**Films that contain rhenium and their mean nearest-neighbour distance and surface energy**

The table lists 11 films that contain rhenium. For each, it gives the mean nearest-neighbour distance and surface energy. All values were calculated with PET-OMAD-S in UPET.

| crystal | crystal structure | film | mean nearest-neighbour distance (Å) | surface energy (J/m²) |
|---|---|---|---|---|
| ReMoTe2S2(110) | Imm2 | 15.0 Å | 2.47 | 0.593 |
| Hf2ZnRe(110) | Heusler | 9.2 Å | 2.74 | 1.956 |
| Re2B(101) | I4/mcm | 5.2 Å | 2.24 | 3.361 |
| NaReO4(001) | I4_1/a | 11.5 Å | 1.86 | 0.189 |
| ReTe2(110) | Pa-3 | 6.9 Å | 2.59 | 1.153 |
| ReMo2(100) | Fmmm | 7.8 Å | 2.55 | 3.489 |
| Re3N(11-20) | P-6m2 | 8.4 Å | 2.21 | 3.701 |
| ReSi(001) | P2_13 | 9.5 Å | 2.43 | 2.607 |
| ReP3(001) | Pnma | 7.8 Å | 2.27 | 2.104 |
| Re2SiGe(100) | P2_1 | 9.6 Å | 2.46 | 2.121 |
| RhRe(110) | P4/mmm | 9.5 Å | 2.60 | 3.240 |

The top value of the surface energy belongs to Re3N(11-20): 3.701 J/m². The bottom value belongs to NaReO4(001): 0.189 J/m². Compare the mean nearest-neighbour distance with the surface energy. No clear pattern appears.